The table below lists the band gap, ionisation energy and electron affinity of 6 films with (11-20) faces. All values were calculated with optB88-vdW in CP2K 2026.2. Keep in mind that the structures were first relaxed with PBE, and only then were the values calculated with another method.

```
crystal	crystal structure	film	band gap (eV)	ionisation energy (eV)	electron affinity (eV)
AlGa4As5(11-20)	R3m	4.1 Å	1.64	5.29	3.7
Ge2SnTeSe2(11-20)	P3m1	8.3 Å	0.85	5.10	4.3
Sc3InN4(11-20)	R-3m	8.1 Å	0.54	4.05	3.5
HfAlN2F(11-20)	P-6m2	10.0 Å	0.44	4.55	4.1
Al3Ga2SbAs4(11-20)	R3m	6.2 Å	0.31	5.24	4.9
Al4GaSbAs4(11-20)	R3m	6.2 Å	0.30	5.15	4.9
```

As a general tendency, the band gap is smaller where the electron affinity is larger. The trend is not followed by AlGa4As5(11-20) and Sc3InN4(11-20). The electron affinity of AlGa4As5(11-20) is larger (3.7 eV, against 3.5 eV for Sc3InN4(11-20)), while the band gap of AlGa4As5(11-20), at 1.64 eV, is larger than the 0.54 eV of Sc3InN4(11-20). The band gap runs from 0.30 eV for Al4GaSbAs4(11-20) up to 1.64 eV for AlGa4As5(11-20).